### Calculated maximum atomic spin moment and work function of films with (111) faces

Here we look at 7 films with (111) faces. For each of them the table gives the maximum atomic spin moment and work function, calculated with PBEsol in Quantum ESPRESSO.

| crystal | crystal structure | film | max. spin moment of an atom (μB) | work function (eV) |
|---|---|---|---|---|
| MnBe3(111) | Cu3Au type | 7.4 Å | 0.062 | 5.245 |
| Ni2Cu3Pt3(111) | – | 8 Å, Pt at the surface | 0.295 | 5.651 |
| Ni(111) | fcc | 18.0 Å | 0.732 | 5.218 |
| AlCo3(111) | Cu3Au type | 4.1 Å | 1.583 | 4.821 |
| Co3Au(111) | Cu3Au type | 8.4 Å | 1.877 | 5.203 |
| Fe(111) | – | 7 Å, Fe at the surface | 2.736 | 4.110 |
| FePd3(111) | Cu3Au type | 6.6 Å | 3.344 | 5.133 |

Among the crystals in the table, Ni2Cu3Pt3(111) has the largest work function (5.651 eV), and Fe(111) has the smallest work function (4.110 eV). There is a tendency in the table for the work function to be smaller where the maximum atomic spin moment is larger. An exception is Ni2Cu3Pt3(111). Its maximum atomic spin moment (0.295 μB) is larger than that of MnBe3(111) (0.062 μB), while its work function (5.651 eV) is larger than that of MnBe3(111) (5.245 eV).